### Lattice parameter b, lattice parameter a and formation energy, calculated for crystals of space group P2/m that contain nitrogen

Using PBEsol in Quantum ESPRESSO, the lattice parameter b, lattice parameter a and formation energy were calculated for 11 crystals of space group P2/m that contain nitrogen, and the results are tabulated below.

```
crystal     b (Å)   a (Å)  formation energy (eV/atom)
Y2ScInN4     3.34  5.7436                     -1.3962
Sc3AlInN5    3.15  5.4649                     -1.4194
Ta2WMoCN     3.05  5.3133                     -0.5207
Ta2W2CN      3.05  4.7231                     -0.4766
ScAlGaInN4   3.08  5.3211                     -0.7963
TiWCN        2.92  5.0622                     -0.7831
YScAl2N4     3.12  5.3205                     -1.5042
YScGaInN4    3.20  5.6398                     -0.9025
Zr3Hf3CN5    3.21  5.5813                     -1.8292
HfTi5N6      3.02  5.2236                     -1.9425
ZrHf2N2      3.20  5.5489                     -1.6196
```

Where the lattice parameter b is larger, the lattice parameter a is mostly larger too. Compare Ta2W2CN with HfTi5N6: the lattice parameter b is 3.05 Å against 3.02 Å, so larger for Ta2W2CN, while the lattice parameter a of Ta2W2CN is smaller, 4.7231 Å against 5.2236 Å.